### Calculated Fermi velocities, crystals of two elements

We calculate Fermi velocities for 10 crystals of two elements with r2SCAN, running GPAW 26.7.0, and list the results below. The structures come from an earlier relaxation with PBE, a different method from the one used here. We take the mean atomic mass from the formula, not from the calculations.

```
crystal               mean atomic mass (u)  mean Fermi velocity (×10⁵ m/s)
TiSi (rock salt)                     37.98                            3.70
Ta2H (C2/m)                         120.97                            5.62
ZnCu (CsCl type)                     64.46                           13.35
SnP (I4mm)                           74.84                           13.82
GaAs (NiAs type)                     72.32                            8.49
AlPb (R-3m)                         117.09                           13.12
Ga2Au (antifluorite)                112.14                           11.71
NiH (rock salt)                      29.85                            4.32
LaTe (rock salt)                    133.25                            6.77
TiPt (Pmma)                         121.47                            3.70
```

The mean atomic mass does not follow the Fermi velocity in any clear way here. ZnCu matches AlPb closely in Fermi velocity (13.35 ×10⁵ m/s against 13.12 ×10⁵ m/s) but not in mean atomic mass, where it has 64.46 u against 117.09 u.